### A table of defect formation energy and outward shift of the neighbours for point defects in crystals that contain cadmium

The defect formation energy and outward shift of the neighbours of 10 point defects in crystals that contain cadmium were calculated with PET-OMat-S in UPET 0.3.1, and the results are collected in the following table.

```
crystal,crystal structure,defect,defect formation energy (eV),mean outward shift of neighbours (Å)
Zn2CdTe2S,Cm,"Te vacancy (next to 2 Cd and 2 Zn), cell of 35 atoms",1.97,-0.12
CdPbTeSe,R3m,"Pb vacancy, +3% biaxial strain in the (0001) plane, cell of 27 atoms",1.56,0.17
CdO,wurtzite,"Cd vacancy, cell of 35 atoms",4.88,0.34
Cd3SeS2,P31m,"Se vacancy, cell of 35 atoms",2.64,-0.27
Cr2CdSe4,spinel,"Cd-on-Cr antisite, cell of 28 atoms",0.92,0.20
Al2CdTe4,I-4,"Al vacancy (site 2 of 2), cell of 34 atoms",3.24,-0.32
MgCdTe2,R3m,"Te vacancy (next to 3 Cd and 1 Mg), cell of 27 atoms",2.78,-0.33
Zn2Cd3TeS4,I-4m2,"Te-on-Zn antisite, cell of 30 atoms",2.87,0.33
Cd2SeS,Pm,"S-on-Se antisite (site 4 of 4), cell of 32 atoms",-0.04,-0.08
MgZn2CdTe4,P-4m2,"Te vacancy (next to 2 Mg and 2 Zn), cell of 31 atoms",3.06,-0.23
```

Sorting the crystals by defect formation energy leaves the outward shift of the neighbours scattered, so within this table the two are not clearly related. The outward shift of the neighbours ranges from -0.33 Å for the Te vacancy in MgCdTe2 up to 0.34 Å for the Cd vacancy in CdO.